Calculated volume per atom and density for crystals that contain selenium

The table lists the volume per atom and density of 7 crystals that contain selenium, calculated with SevenNet-l3i5 in SevenNet. The mean atomic mass was not a result of the calculations but followed from the chemical formula.

```
crystal	structure	volume per atom (Å³)	density (g/cm³)	mean atomic mass (u)
Fe3Se2S	P-6m2	14.448	6.85	59.6
BaZnSeO	Pm	23.302	5.30	74.4
Y2SeO2	I4/mmm	18.099	5.30	57.8
Cd3TeSeS	Imm2	30.575	5.21	96.0
AlGaAg2Se4	I-42m	25.528	5.11	78.5
MgCd2Se3	P3m1	28.985	4.64	81.0
Li2Ga2Se3S	Cm	23.179	3.78	52.8
```

In general, a higher mean atomic mass went together with a larger volume per atom, although not in every case. One deviation concerned Fe3Se2S and Li2Ga2Se3S. Although Fe3Se2S had the higher mean atomic mass, with 59.6 u against 52.8 u, its volume per atom (14.448 Å³) was smaller than that of Li2Ga2Se3S (23.179 Å³). The volume per atom ranged from 14.448 Å³ for Fe3Se2S to 30.575 Å³ for Cd3TeSeS.